**Crystals of space group R3 that contain oxygen: calculated elastic constant C12, elastic constant C11 and Young's modulus**

For 12 crystals of space group R3 that contain oxygen, the elastic constant C12, elastic constant C11 and Young's modulus were calculated with PET-OMat-S in UPET 0.3.1 and are given in the table.

| crystal | C12 (GPa) | C11 (GPa) | Young's modulus (GPa) |
|---|---|---|---|
| LuFeBi2O6 | 103 | 185.0 | 111.2 |
| V2IrRuO6 | 200 | 230.8 | 114.4 |
| TiNbMn2O6 | 136 | 233.4 | 113.6 |
| BaTiFe2O6 | 100 | 254.5 | 147.4 |
| VZn2BO6 | 109 | 256.8 | 131.4 |
| ScIn3O6 | 133 | 265.7 | 167.0 |
| ZrTi2MnO6 | 149 | 268.4 | 159.0 |
| SrScMnFeO6 | 112 | 268.6 | 193.6 |
| CoNi2TeO6 | 117 | 275.5 | 184.6 |
| TiAl2BiO6 | 145 | 315.3 | 204.4 |
| VCuGe2O6 | 148 | 324.6 | 188.7 |
| TiMnAl2O6 | 146 | 331.5 | 226.8 |

Most crystals with a higher elastic constant C11 also show a higher Young's modulus. TiNbMn2O6 and V2IrRuO6 are one exception to this tendency: TiNbMn2O6 has the higher elastic constant C11 (233.4 GPa against 230.8 GPa), yet its Young's modulus is lower (113.6 GPa against 114.4 GPa). Among these crystals, the Young's modulus is highest for TiMnAl2O6 (226.8 GPa) and lowest for LuFeBi2O6 (111.2 GPa).